The band gap, lattice parameter a and effective electron mass of crystals of space group P-43m that contain chlorine from calculation

For 9 crystals of space group P-43m that contain chlorine, the table gives the band gap, lattice parameter a and effective electron mass as calculated with r2SCAN in VASP.

| crystal | band gap (eV) | a (Å) | electron mass (mₑ) |
|---|---|---|---|
| Cu3AgCl4 | 0.786 | 5.5073 | 0.27 |
| Cu4ICl3 | 1.023 | 5.5298 | 0.26 |
| Cu4I3Cl | 1.356 | 5.8635 | 0.21 |
| Mg4Cl5F3 | 4.286 | 5.8755 | 0.38 |
| Na3LiCl4 | 5.718 | 5.9736 | 0.50 |
| Ag4BrCl3 | 1.565 | 6.0454 | 0.30 |
| Ag4Br3Cl | 1.512 | 6.1761 | 0.26 |
| Ca4Cl5F3 | 5.782 | 6.3247 | 0.89 |
| Sr4Cl5F3 | 5.802 | 6.6391 | 0.46 |

Of all entries, Sr4Cl5F3 has the largest lattice parameter a and Cu3AgCl4 the smallest lattice parameter a, with 6.6391 Å and 5.5073 Å. As a tendency, a larger band gap is found together with a larger lattice parameter a. Against this tendency, Ag4Br3Cl has a larger lattice parameter a than Mg4Cl5F3 (6.1761 Å and 5.8755 Å) and still a smaller band gap (1.512 eV and 4.286 eV). Going down the group in Mg4Cl5F3 5.8755 Å, Ca4Cl5F3 6.3247 Å, Sr4Cl5F3 6.6391 Å, with only one element replaced, the lattice parameter a increases throughout.